In VASP, with r2SCAN, the volume per atom, shear modulus and transverse speed of sound were calculated for 8 crystals that contain calcium, and the table reports the results.

| crystal | volume per atom (Å³) | shear modulus (GPa) | transverse speed of sound (km/s) |
|---|---|---|---|
| Ca2Si (antifluorite) | 30.69 | 27.0 | 3.7 |
| CaSnPb2 (P4/mmm) | 28.84 | 18.8 | 1.5 |
| CaSnSe2 (P4/mmm) | 26.83 | 30.4 | 2.5 |
| Ca4P2O (I4/mmm) | 21.76 | 48.3 | 4.3 |
| CaSi2 (P4_132) | 21.43 | 24.6 | 3.1 |
| CaAl2 (cubic Laves) | 21.22 | 46.8 | 4.4 |
| CaCdF4 (P4/mmm) | 13.33 | 39.2 | 2.9 |
| CaMg2N2 (P-3m1) | 13.08 | 83.7 | 5.3 |

- Of all entries, Ca2Si shows the largest volume per atom and CaMg2N2 the smallest, with 30.69 Å³ and 13.08 Å³ respectively.
- In general, a higher shear modulus goes with a smaller volume per atom in this table.
- With a shear modulus of 30.4 GPa, CaSnSe2 exceeds CaSi2 (24.6 GPa) in this respect, yet the volume per atom of CaSnSe2, 26.83 Å³, is larger than that of CaSi2, 21.43 Å³.